Calculations with AM05 in VASP 6.6.1 were carried out for 6 crystals of space group Pmmm that contain oxygen. The table gives the resulting band gap and mean nearest-neighbour distance. The column for mean atomic mass is computed from the formula of each crystal and is independent of the method used.

| crystal | band gap (eV) | mean nearest-neighbour distance (Å) | mean atomic mass (u) |
|---|---|---|---|
| Si3GeO8 | 3.78 | 1.7871 | 23.7 |
| Si3SnO8 | 3.08 | 1.8052 | 27.6 |
| Si2GeSnO8 | 2.27 | 1.8274 | 31.3 |
| Hf4Ti2SiGeO16 | 1.50 | 1.9170 | 48.6 |
| Hf4TiSiGeSnO16 | 1.74 | 1.9305 | 51.6 |
| Hf4SiGeSn2O16 | 2.03 | 1.9446 | 54.5 |

The mean nearest-neighbour distance ranges from 1.7871 Å for Si3GeO8 to 1.9446 Å for Hf4SiGeSn2O16. Without exception, the order of the crystals by mean atomic mass matches their order by mean nearest-neighbour distance.